**Calculated Fermi velocity and density of states near the Fermi level of crystals that contain tantalum**

Consider the following 7 crystals that contain tantalum. Their Fermi velocity and density of states near the Fermi level were calculated using Quantum ESPRESSO 7.5 at the PW91 level, and the results are given in the table. Before these calculations were made, each structure was relaxed using PBE. We should add that the mean atomic mass comes from the formula of each crystal rather than from the calculations.

| crystal | structure | mean atomic mass (u) | mean Fermi velocity (×10⁵ m/s) | DOS within 0.2 eV of the Fermi level (states/eV per atom) |
|---|---|---|---|---|
| TaWMo2 | Cmm2 | 139.2 | 6.9 | 0.4 |
| TaBiS2 | R-3m | 113.5 | 4.3 | 0.6 |
| TaCrC2 | P-6m2 | 64.2 | 3.5 | 0.7 |
| YTaS2 | R-3m | 83.5 | 3.9 | 0.9 |
| TaGe | P6_3/mmc | 126.8 | 3.8 | 0.9 |
| TaAl2 | fluorite | 78.3 | 3.6 | 1.1 |
| TiTa | CsCl type | 114.4 | 3.6 | 2.1 |

Looking down the Fermi velocity column, the values run from 3.5 ×10⁵ m/s for TaCrC2 up to 6.9 ×10⁵ m/s for TaWMo2. Crystals with a higher Fermi velocity tend, on the whole, to have a higher mean atomic mass as well. Compare TaBiS2 with TaGe. The Fermi velocity of TaBiS2 is higher (4.3 ×10⁵ m/s against 3.8 ×10⁵ m/s), while its mean atomic mass is lower (113.5 u against 126.8 u).